**Calculated elastic constant C12, minimum optical phonon frequency, heat capacity at 300 K and entropy at 298 K of crystals of two elements**

For 18 crystals of two elements, the elastic constant C12, minimum optical phonon frequency, heat capacity at 300 K and entropy at 298 K were calculated with PET-OMAD-S using UPET, and the results are given in the following table.

| crystal | structure | C12 (GPa) | min. optical phonon at Γ (cm⁻¹) | isobaric heat capacity at 300 K (J/(K·mol of atoms)) | entropy at 298 K (J/(K·mol of atoms)) |
|---|---|---|---|---|---|
| TaRu3 | Cu3Au type | 235.69 | 133.09 | 24 | 33.34 |
| Al3Cu | I4/mmm | 77.71 | 97.53 | 24 | 32.14 |
| TiO2 | I4_1/amd | 143.68 | 124.61 | 19 | 17.50 |
| ZnSe | wurtzite | 49.12 | 54.42 | 24 | 36.39 |
| LiI | wurtzite | 12.58 | 26.38 | 24 | 42.58 |
| CdO | P4_2/mnm | 75.90 | 29.63 | 21 | 30.15 |
| Be5Pd | F-43m | 62.67 | 272.10 | 18 | 14.07 |
| ScIn3 | Cu3Au type | 46.62 | 89.85 | 25 | 41.83 |
| BaMg2 | P6_3/mmc | 13.98 | 42.92 | 25 | 43.55 |
| PtSn2 | fluorite | 77.65 | 128.39 | 25 | 44.22 |
| PtSb2 | Pa-3 | 68.15 | 70.26 | 24 | 37.91 |
| GeO2 | Pa-3 | 161.06 | 180.66 | 18 | 14.24 |
| Ge2Sn | I4_1/amd | 25.52 | 51.00 | 24 | 38.24 |
| SrBr2 | fluorite | 14.86 | 104.57 | 26 | 47.76 |
| NiCu2 | fluorite | 132.52 | 187.61 | 23 | 36.09 |
| Na2Te | antifluorite | 13.19 | 133.50 | 25 | 42.62 |
| InNi | P6/mmm | 101.12 | 39.81 | 24 | 36.59 |
| Ni2B | I4/mcm | 216.20 | 150.64 | 21 | 20.76 |

The elastic constant C12 and the entropy at 298 K generally moved in opposite directions: a higher elastic constant C12 mostly went with a lower entropy at 298 K. Compared with Be5Pd, TaRu3 had a higher elastic constant C12, 235.69 GPa against 62.67 GPa, and yet a higher entropy at 298 K, 33.34 J/(K·mol of atoms) against 14.07 J/(K·mol of atoms), contrary to the tendency.